### Calculated ionisation energy and minimum direct gap of films that contain silicon

This section reports ionisation energy and minimum direct gap of 20 films that contain silicon, computed with LDA in CP2K 2026.2. The input structures were relaxed with r2SCAN prior to this work.

| crystal | crystal structure | film | ionisation energy (eV) | minimum direct gap (eV) |
|---|---|---|---|---|
| ZrSiC2(10-10) | P6_3mc | 14.2 Å | 3.516 | 0.3 |
| Si2Ge2H(0001) | – | 13 Å, H-capped, H at the surface | 3.965 | 0.8 |
| Si5C(100) | I-4m2 | 5.4 Å, H-capped | 4.146 | 0.4 |
| SiGe(110) | Imm2 | 6.9 Å, H-capped | 4.428 | 2.0 |
| SiGe2(100) | Imma | 5.9 Å, H-capped | 4.438 | 1.6 |
| GeSiC2(100) | P-4m2 | 7.9 Å, H-capped | 4.615 | 2.3 |
| Si3GeSn2(100) | Imm2 | 4.1 Å, H-capped | 4.766 | 1.3 |
| Si3C(11-20) | P3m1 | 6.7 Å | 4.792 | 0.5 |
| Si3Sn(100) | P2/m | 5.7 Å, H-capped | 4.949 | 1.4 |
| Si3Ge4C(11-20) | R3m | 3.7 Å | 4.959 | 0.8 |
| TiSi3C4(11-20) | P3m1 | 6.3 Å | 4.994 | 1.0 |
| SiC(10-10) | P6_3mc | 5.3 Å, H-capped | 5.078 | 3.2 |
| CdSiSbN(11-20) | P3m1 | 3.9 Å | 5.133 | 1.8 |
| Si4C(11-20) | R3m | 3.5 Å | 5.210 | 0.8 |
| SiSn(11-20) | wurtzite | 4.2 Å, H-capped | 5.484 | 3.0 |
| Si2Ge2Br(0001) | – | 13 Å, H-capped, Br at the surface | 5.690 | 0.6 |
| ZnSiP2(110) | I-42d | 9.5 Å | 5.763 | 1.1 |
| CdAg2SiS4(100) | I-42m | 13.8 Å | 6.145 | 0.8 |
| Si2Ge2F(0001) | – | 13 Å, H-capped, F at the surface | 7.562 | 0.6 |
| Cs2SiF6(110) | Fm-3m | 9.4 Å | 8.034 | 6.4 |

The largest minimum direct gap in the table belongs to Cs2SiF6(110) (6.4 eV), the smallest to ZrSiC2(10-10) (0.3 eV). No clear relation between the minimum direct gap and the ionisation energy is apparent in this table.